In the table I have put together the electron affinity and ionisation energy of 11 films that contain antimony. I calculated every value myself in SIESTA at the vdW-DF-cx level. All structures were taken from an earlier relaxation with PBE.

```
crystal             crystal structure                     film  electron affinity (eV)  ionisation energy (eV)
KMgSb(100)                     P4/nmm                    4.8 Å                   1.358                    2.80
Ca2MgZn3Sb4(10-11)                  –  14 Å, Mg at the surface                   2.763                    3.32
Ca2Zn3SnSb4(10-11)                  –  14 Å, Sn at the surface                   3.135                    3.61
Ca2Zn3CdSb4(10-11)                  –  14 Å, Cd at the surface                   3.383                    3.90
CaZn2Sb2(10-11)                     –  14 Å, Zn at the surface                   3.461                    3.91
GaIn3Sb4(010)                      Cm                    4.6 Å                   3.670                    4.77
In3SbAsP(100)                    Imm2                    4.4 Å                   3.683                    4.71
Ga2SbAs(010)                   Pmc2_1                   14.6 Å                   4.160                    4.40
GaInSb2(11-20)                   P3m1                    6.8 Å                   4.239                    4.83
Al4InSb5(100)                    Imm2                    6.7 Å                   4.614                    4.81
AlGa2SbAs2(100)                 I-4m2                    6.3 Å                   4.654                    4.74
```

The ionisation energy ranges from 2.80 eV for KMgSb(100) to 4.83 eV for GaInSb2(11-20). Crystals with a larger electron affinity mostly have a higher ionisation energy as well, though this is a tendency and not a strict rule. I noticed at least one case that does not fit. With 4.160 eV, the electron affinity of Ga2SbAs(010) is larger than the 3.670 eV of GaIn3Sb4(010), but the ionisation energy of Ga2SbAs(010) is lower, at 4.40 eV against 4.77 eV. The comparison of AlGa2SbAs2(100) with GaInSb2(11-20) breaks the tendency too: AlGa2SbAs2(100) has a larger electron affinity, 4.654 eV rather than 4.239 eV, but an ionisation energy that is lower, 4.74 eV rather than 4.83 eV.